The table below gives the density of states near the Fermi level, mean nearest-neighbour distance and work function of 12 films with (101) faces, all calculated with PBE in VASP 6.6.1.

```
crystal       crystal structure                     film  DOS within 0.2 eV of the Fermi level (states/eV per atom)  mean nearest-neighbour distance (Å)  work function (eV)
Sc2Co(101)               I4/mcm                    6.3 Å                                                        1.2                               2.5109                 3.4
Zr2Zn(101)               I4/mmm                    6.3 Å                                                        1.3                               2.9578                 3.5
Nb2WMo2(101)             I4/mmm                    9.4 Å                                                        1.0                               2.6551                 3.6
MgIn(101)                P4/mmm                   13.1 Å                                                        0.5                               3.1728                 3.7
ZnIn2(101)               I4/mcm                    6.6 Å                                                        0.5                               2.8727                 4.1
NiAgRu2(101)                  –   8 Å, Ag at the surface                                                        1.4                               2.5527                 4.5
MnFeNi2(101)                  –   8 Å, Mn at the surface                                                        0.9                               2.4783                 4.6
ZnPd(101)                     –   9 Å, Zn at the surface                                                        0.3                               2.6314                 4.6
FeNi(101)                P4/mmm                   16.5 Å                                                        0.8                               2.4915                 4.9
Cu4SeO3(101)                  –  10 Å, Se at the surface                                                        0.5                               1.9824                 5.0
CoIrSi4(101)             P4/mmm                   12.8 Å                                                        0.3                               2.3066                 5.0
NiRu(101)                P4/mmm                   12.7 Å                                                        1.6                               2.5344                 5.1
```

Splitting the table gives a mean density of states near the Fermi level of 1.2 states/eV per atom for the 4 crystals that contain nickel and of 0.7 states/eV per atom for all others. Across the table, the work function does not follow the density of states near the Fermi level in any evident way.